All formation energy, volume per atom and maximum zone-centre phonon frequency without LO shift values for the 17 crystals that contain lead below were calculated in SevenNet at the SevenNet-0 level.

| crystal | formation energy (eV/atom) | volume per atom (Å³) | max. phonon at Γ, no LO shift (cm⁻¹) |
|---|---|---|---|
| TiRuPb2O6 (I4/m) | -1.65 | 12.54 | 697.98 |
| HfTi2Pb3O9 (Cmmm) | -2.41 | 13.21 | 784.64 |
| RuSnPb2O6 (I4/m) | -1.17 | 13.36 | 687.70 |
| Ca2TiPbO6 (P4/mmm) | -2.26 | 13.52 | 795.46 |
| SrTi2PbO6 (Pmm2) | -2.77 | 14.04 | 756.95 |
| BaScNbPbO6 (R3) | -2.71 | 14.31 | 754.00 |
| BaHf2PbO6 (I-42m) | -3.01 | 14.51 | 775.86 |
| ZrHf2Pb3O9 (P4/mmm) | -2.52 | 14.54 | 741.18 |
| Sr2SnPbO6 (I4/m) | -1.98 | 14.59 | 656.55 |
| CaZr2PbO6 (P4mm) | -2.81 | 15.01 | 767.88 |
| BaSrPb2O6 (P4/mmm) | -1.69 | 16.16 | 587.43 |
| BaPbO3 (cubic perovskite) | -1.73 | 16.56 | 488.06 |
| Rb2SnPbF6 (P4/mmm) | -2.45 | 22.27 | 347.42 |
| NiHgPb4 (I422) | 0.12 | 26.09 | 167.79 |
| Pb6S5O (C2/m) | -0.57 | 26.14 | 266.88 |
| HfTiPb2Se6 (Pmm2) | -0.83 | 29.63 | 381.50 |
| Cd3PbSe4 (R3m) | -0.58 | 32.08 | 175.88 |

In general, a larger volume per atom goes along with a lower maximum zone-centre phonon frequency without LO shift in this set. This is not without exceptions. BaHf2PbO6, whose volume per atom of 14.51 Å³ is larger than that of TiRuPb2O6 (12.54 Å³), has a maximum zone-centre phonon frequency without LO shift of 775.86 cm⁻¹, which is higher than the 697.98 cm⁻¹ of TiRuPb2O6.

The maximum zone-centre phonon frequency without LO shift ranges from 167.79 cm⁻¹ for NiHgPb4 up to 795.46 cm⁻¹ for Ca2TiPbO6. Averaged over the 13 entries that contain oxygen, the maximum zone-centre phonon frequency without LO shift is 673.89 cm⁻¹, compared with 268.15 cm⁻¹ for the rest.